## Calculated minimum direct gap and mean nearest-neighbour distance of crystals that contain phosphorus

This table collects minimum direct gap and mean nearest-neighbour distance for 17 crystals that contain phosphorus, all obtained from LDA calculations in SIESTA.

```
crystal    structure  minimum direct gap (eV)  mean nearest-neighbour distance (Å)
SiP2O7        P6_3/m                    6.319                               1.5511
Sr3P2O8         R-3m                    5.838                               1.7534
AlGa2P3         Imm2                    1.875                               2.3496
IrP2          P2_1/c                    1.582                               2.2493
AlGa2AsP2       P3m1                    1.384                               2.3645
Al2GaInP4       Amm2                    1.314                               2.3714
AlBSbP          P3m1                    1.313                               2.1508
ZnHgPI          Pmm2                    1.296                               2.4455
Ga4AsP3         Amm2                    1.290                               2.3543
AlInAsP         P3m1                    1.266                               2.4290
NaSnP         P6_3mc                    1.121                               2.7021
Ga4As3P        I-42m                    0.851                               2.3891
GaBPN          P-6m2                    0.763                               1.8447
Ga5As4P          R3m                    0.666                               2.4143
AlBP2          P-4m2                    0.626                               2.1075
Ga2BAs2P        Imm2                    0.606                               2.1701
PdP2            C2/c                    0.572                               2.2457
```

Of all entries, SiP2O7 has the largest minimum direct gap (6.319 eV). The smallest belongs to PdP2 (0.572 eV). The minimum direct gap does not follow the mean nearest-neighbour distance in any clear way here.